Table of Debye temperature and volume per atom for crystals that contain sulfur

Below are calculated values of Debye temperature and volume per atom for 16 crystals that contain sulfur. The calculations used PET-MAD-S 1.6 in UPET.

```
crystal       structure  elastic Debye temperature (K)  volume per atom (Å³)
Ba2SrSO6          Fm-3m                            474                13.619
Li2ZnSiS4           I-4                            371                19.349
PtMoS4             Imma                            260                19.531
CaMgS2             Imma                            501                20.425
MgSnCS              R3m                            313                20.535
AlInS3         P6_3/mmc                            354                20.660
CaAg2S2           P-3m1                            251                20.853
LiMg2GaS4         I-42m                            350                21.466
HfS2              Fd-3m                            266                23.136
Mg6Te4SeS          C2/m                            323                23.866
ZnCdSeS            Pmm2                            246                23.916
Sn2SeS3            R-3m                            272                24.414
TlAgS2            I-42d                            164                25.673
Na2SrPbS4         I-42m                            193                26.135
Cd2Hg6Te6SeS        R3m                            133                33.424
Cs2Rb2Se3S3          Cm                            154                34.547
```

Where the Debye temperature is higher, the volume per atom is mostly smaller. Compare LiMg2GaS4 with PtMoS4. The Debye temperature of LiMg2GaS4 is higher, at 350 K versus 260 K. Its volume per atom, at 21.466 Å³ versus 19.531 Å³, is larger all the same. The Debye temperature is highest for CaMgS2, with 501 K. It is lowest for Cd2Hg6Te6SeS, with 133 K.